**Crystals of space group Cm and their Young's modulus, volume per atom and density**

Calculations with Stillinger-Weber, run in LAMMPS, provide the Young's modulus, volume per atom and density of the 12 crystals of space group Cm listed below.

```json
[
  {"crystal": "Cd4HgTe5", "Young's modulus (GPa)": 49, "volume per atom (Å³)": 33.93, "density (g/cm³)": 6.3},
  {"crystal": "Hg4Te3Se", "Young's modulus (GPa)": 41, "volume per atom (Å³)": 32.25, "density (g/cm³)": 8.1},
  {"crystal": "Cd3Hg2Te3S2", "Young's modulus (GPa)": 57, "volume per atom (Å³)": 30.01, "density (g/cm³)": 6.6},
  {"crystal": "ZnHg3Te2Se2", "Young's modulus (GPa)": 48, "volume per atom (Å³)": 29.34, "density (g/cm³)": 7.6},
  {"crystal": "Cd6Te2Se3S", "Young's modulus (GPa)": 69, "volume per atom (Å³)": 29.14, "density (g/cm³)": 5.7},
  {"crystal": "Cd4HgSe5", "Young's modulus (GPa)": 72, "volume per atom (Å³)": 27.77, "density (g/cm³)": 6.2},
  {"crystal": "Cd6TeSe3S2", "Young's modulus (GPa)": 79, "volume per atom (Å³)": 27.65, "density (g/cm³)": 5.5},
  {"crystal": "CdHg2S3", "Young's modulus (GPa)": 77, "volume per atom (Å³)": 25.03, "density (g/cm³)": 6.7},
  {"crystal": "Cd4HgS5", "Young's modulus (GPa)": 94, "volume per atom (Å³)": 24.89, "density (g/cm³)": 5.4},
  {"crystal": "Zn2Cd2HgSe3S2", "Young's modulus (GPa)": 82, "volume per atom (Å³)": 24.53, "density (g/cm³)": 5.8},
  {"crystal": "Zn4CdSe2S3", "Young's modulus (GPa)": 91, "volume per atom (Å³)": 22.05, "density (g/cm³)": 4.7},
  {"crystal": "Zn6TeS5", "Young's modulus (GPa)": 85, "volume per atom (Å³)": 21.42, "density (g/cm³)": 4.4}
]
```

The Young's modulus ranges from 41 GPa for Hg4Te3Se to 94 GPa for Cd4HgS5. As a rule, those crystals whose volume per atom is larger have a Young's modulus that is lower. Not every pair follows the trend. Cd4HgS5, whose volume per atom is larger than that of Zn6TeS5 (24.89 Å³ versus 21.42 Å³), has a Young's modulus of 94 GPa, which is higher than the 85 GPa found for Zn6TeS5. A steady decline in the Young's modulus is seen down the group in the series Cd4HgS5 94 GPa, Cd4HgSe5 72 GPa, Cd4HgTe5 49 GPa. For the 8 crystals that contain sulfur, the Young's modulus averages 79 GPa. The other crystals have a mean value of 52 GPa. Not every crystal considered here is necessarily one that can be made, because calculations of this kind do not show this, and some exist only on paper.